## Point defects in crystals that contain rhodium: distance to the site's neighbours, change in volume per atom and density of states near the Fermi level

For 11 point defects in crystals that contain rhodium we computed the distance to the site's neighbours, change in volume per atom and density of states near the Fermi level with PBEsol in the unnamed code, and the results are collected in the table.

```
crystal,crystal structure,defect,mean distance to neighbours (Å),change in volume (%),DOS within 0.4 eV of the Fermi level (states/eV per atom)
LaRhSi3,I4mm,20% Pd,2.42,0.35,0.338
Al4Ni3Rh,P4/mmm,"Co-doped, cell of 32 atoms",2.46,-0.21,0.486
Al5Rh2,P6_3/mmc,"Ir-doped, cell of 28 atoms",2.53,0.40,0.177
Rh3Se8,R-3,"Ga-doped, cell of 33 atoms",2.59,0.93,0.352
VRh,P4/mmm,"Co-doped, cell of 32 atoms",2.60,-0.85,1.082
TiCo3Rh3Mo,P4mm,"Ru-doped, cell of 32 atoms",2.61,0.95,0.872
Rh,fcc,3.7% V,2.63,-0.27,1.224
Rh3W,P6_3/mmc,"Ni-doped, cell of 24 atoms",2.67,-0.80,0.707
ThRh2Si2,I4/mmm,"Bi-doped, cell of 25 atoms",2.67,3.50,0.560
PtRh,R-3m,6.25% Ni,2.68,-0.92,1.564
Rh2Sn,Pnma,25% In,2.75,-0.28,0.737
```

- The density of states near the Fermi level spans the range from 0.177 states/eV per atom for Ir-doped Al5Rh2 to 1.564 states/eV per atom for PtRh with 6.25% Ni.
- The distance to the site's neighbours and the density of states near the Fermi level broadly move together here. Where the distance to the site's neighbours is larger, the density of states near the Fermi level is mostly higher too.
- An example that breaks the trend is Bi-doped ThRh2Si2, which has a larger distance to the site's neighbours than Co-doped VRh (2.67 Å and 2.60 Å) but a density of states near the Fermi level that is lower (0.560 states/eV per atom and 1.082 states/eV per atom).
- With nearly equal distance to the site's neighbours (2.67 Å and 2.68 Å), Ni-doped Rh3W and PtRh with 6.25% Ni still end up with quite different values of the density of states near the Fermi level, 0.707 states/eV per atom and 1.564 states/eV per atom.